Below are 9 single layers with their ionisation energy and minimum direct gap. We computed them with SCAN, using GPAW. Before the calculations, the structures were relaxed with PBEsol.

| crystal | ionisation energy (eV) | minimum direct gap (eV) |
|---|---|---|
| ZrHfS4 | 6.687 | 1.457 |
| WMoSe4 | 5.393 | 1.639 |
| Sc2Sb2Te3S3 | 5.227 | 1.423 |
| SnSe2 | 6.255 | 1.402 |
| HfTiSe2S2 | 6.628 | 1.012 |
| Sb2As2Te3S3 | 4.934 | 0.375 |
| GeP | 5.843 | 1.997 |
| ZrSnS4 | 6.883 | 1.296 |
| TiSn2S6 | 6.711 | 1.233 |

Sorted by minimum direct gap, the crystals show no clear pattern in ionisation energy. The minimum direct gap is largest for GeP, with 1.997 eV, and smallest for Sb2As2Te3S3, with 0.375 eV. Crystals that contain sulfur (6 of them) average 1.133 eV in minimum direct gap, the rest 1.679 eV.